### Work function and surface energy of films with (001) faces

Values of work function and surface energy are given for 7 films with (001) faces. All were obtained from PBE calculations performed with GPAW.

```
crystal      crystal structure    film  work function (eV)  surface energy (J/m²)
YB12(001)                Fm-3m  11.2 Å               5.253                   3.66
Al3Ru2(001)             I4/mmm   7.2 Å               3.383                   1.35
TiSi2(001)                Fddd  10.7 Å               3.704                   1.90
Co(001)                  Fd-3m   7.6 Å               3.452                   3.18
Al(001)                    fcc  10.1 Å               4.306                   0.97
Pd2Pt(001)              I4/mmm  17.8 Å               5.048                   1.53
RhSi(001)                P2_13   7.1 Å               4.544                   1.31
```

The highest and lowest values of the surface energy are those of YB12(001) (3.66 J/m²) and Al(001) (0.97 J/m²). No clear relation between the work function and the surface energy is apparent in the table.